## Band gaps across crystals of space group P6_3/mmc that contain oxygen

For 8 crystals of space group P6_3/mmc that contain oxygen, the band gaps were calculated with PBEsol using GPAW 26.7.0, and the results are collected below. The column for the mean atomic mass is taken from the formula rather than from the calculations.

```
crystal	mean atomic mass (u)	band gap (eV)
Ga2Cd4O7	54	0.000
YTiO3	37	0.000
BaNbO3	56	0.000
YVO3	38	0.000
RhAgO2	61	0.406
Zn4Ga2O7	39	0.896
AlBiO3	57	1.219
YScO3	36	3.197
```

No clear link between the mean atomic mass and the band gap shows up in these results.

The band gaps here come from PBEsol, which usually gives smaller values than experiment.